Surface energy and density of states near the Fermi level of films with (010) faces that contain carbon

Calculations with PBE in Quantum ESPRESSO gave the surface energy and density of states near the Fermi level of 15 films with (010) faces that contain carbon shown in the table.

| crystal | crystal structure | film | surface energy (J/m²) | DOS within 0.2 eV of the Fermi level (states/eV per atom) |
|---|---|---|---|---|
| Ta2NbCN2(010) | Amm2 | 13.8 Å | 3.127 | 0.39 |
| Zr3Ti2VC6(010) | C2/m | 9.6 Å | 3.085 | 0.34 |
| Hf4CN3(010) | C2/m | 4.8 Å | 3.074 | 0.54 |
| Zr2HfMoC4(010) | Cm | 4.9 Å | 3.015 | 0.45 |
| ZrTiW2C4(010) | C2/m | 7.8 Å | 2.906 | 0.50 |
| Ti6CN5(010) | C2/m | 13.6 Å | 2.589 | 0.40 |
| Hf2Ti2CN(010) | Cmmm | 3.8 Å | 2.370 | 1.11 |
| Nb2V2CN3(010) | Cm | 7.6 Å | 2.244 | 0.47 |
| Ta5WC6(010) | Cmmm | 6.7 Å | 1.505 | 0.43 |
| HfNbC2(010) | Pmmn | 6.9 Å | 1.498 | 0.31 |
| MoSi2C3(010) | Imm2 | 19.3 Å | 1.492 | 0.39 |
| Si2C(010) | C2/m | 4.8 Å | 1.443 | 0.38 |
| Ti5CN4(010) | Immm | 4.3 Å | 1.412 | 0.47 |
| Si4GeC3(010) | Cm | 4.8 Å | 1.287 | 0.31 |
| Nb3CN2(010) | Immm | 4.4 Å | 1.235 | 0.58 |

The 4 crystals that contain hafnium have a mean density of states near the Fermi level of 0.60 states/eV per atom. For the others, the mean is 0.42 states/eV per atom. There is no evident relation between surface energy and density of states near the Fermi level among these crystals.